**Ionisation energy and minimum direct gap calculated for films with (010) faces**

We report here the ionisation energy and minimum direct gap of 14 films with (010) faces, as calculated at the PW91 level in VASP. The geometries were taken from earlier relaxations performed with PBEsol.

```
crystal           crystal structure    film  ionisation energy (eV)  minimum direct gap (eV)
YTaO4(010)                     P2/c  16.3 Å                    7.67                      4.2
ZrHfO4(010)                  P2_1/m   7.1 Å                    5.86                      3.6
Ca2SnO4(010)                   Pbam  14.5 Å                    5.14                      2.8
GeSnO4(010)                  P2_1/c   4.6 Å                    8.24                      2.1
Ta2O5(010)                     Cmmm  19.5 Å                    5.65                      1.9
HfSiO4(010)                    Cmmm  13.0 Å                    7.27                      1.6
Ge2SiN4(010)                 P2_1/m   7.6 Å                    5.96                      1.0
Sc2GeTe2Se2(010)               Imm2   8.5 Å                    4.76                      0.7
Ga3SbAs2(010)                  Imm2  12.3 Å                    4.59                      0.7
CdAs(010)                      Pbca  11.7 Å                    4.66                      0.5
ScAlN2(010)                    C2/m   4.5 Å                    3.82                      0.5
Cu2GeS3(010)                     Cc  16.7 Å                    5.11                      0.4
Ge2Sb2Te5(010)                   Cm  12.0 Å                    4.54                      0.4
YScN2(010)                     C2/m   8.3 Å                    2.94                      0.3
```

Broadly speaking, the ionisation energy follows the minimum direct gap: where one is larger, the other is usually higher. This tendency is not without exceptions. Ca2SnO4(010) has a larger minimum direct gap than HfSiO4(010) (2.8 eV against 1.6 eV), yet its ionisation energy is lower (5.14 eV against 7.27 eV). Ga3SbAs2(010) also departs from the trend when compared with Cu2GeS3(010), as it combines a larger minimum direct gap (0.7 eV versus 0.4 eV) with a lower ionisation energy (4.59 eV versus 5.11 eV). YTaO4(010) shows the largest minimum direct gap (4.2 eV) and YScN2(010) the smallest (0.3 eV).